This table covers 13 crystals that contain nitrogen. Its columns give the band gap and electronic permittivity. The numbers come from r2SCAN calculations run in the unnamed code. The structures used here were not relaxed with the same method. They were relaxed beforehand with PBEsol. The average atomic mass is given for reference. It follows from the formula of each crystal.

```
crystal,structure,mean atomic mass (u),band gap (eV),electronic relative permittivity
ScB2N3,P3m1,18.1,1.7,6.87
B6P5N,P31m,19.5,1.0,8.49
Si3N4,P6_3/m,20.0,5.0,4.02
Si3N4,I-43d,20.0,4.7,4.39
Si3N4,P31c,20.0,5.3,4.03
MgSiN2,Pna2_1,20.1,4.7,4.09
Si3Ge3N8,Pm,29.6,3.8,4.38
GaAlN2,Pmc2_1,31.2,3.5,4.76
MgGeN2,R-3m,31.2,3.0,5.78
In2C3N6,R-3c,31.8,2.6,3.83
MgGePN,P3m1,35.5,1.7,7.12
YGaN2,P3m1,46.7,1.3,6.56
Hf3Si3N8,P-6,52.3,2.8,5.13
```

The band gap and the electronic permittivity tend to move in opposite directions. Where the band gap is larger, the electronic permittivity is usually lower. A few crystals may not follow this. The trend has exceptions, and Si3N4 (I-43d) and In2C3N6 are one example. Si3N4 (I-43d) has a larger band gap than In2C3N6 (4.7 eV versus 2.6 eV). Still, the electronic permittivity of Si3N4 (I-43d) is higher (4.39 versus 3.83). Which crystal has the largest band gap? The answer is Si3N4 (P31c), with 5.3 eV. The smallest band gap is found for B6P5N, with 1.0 eV.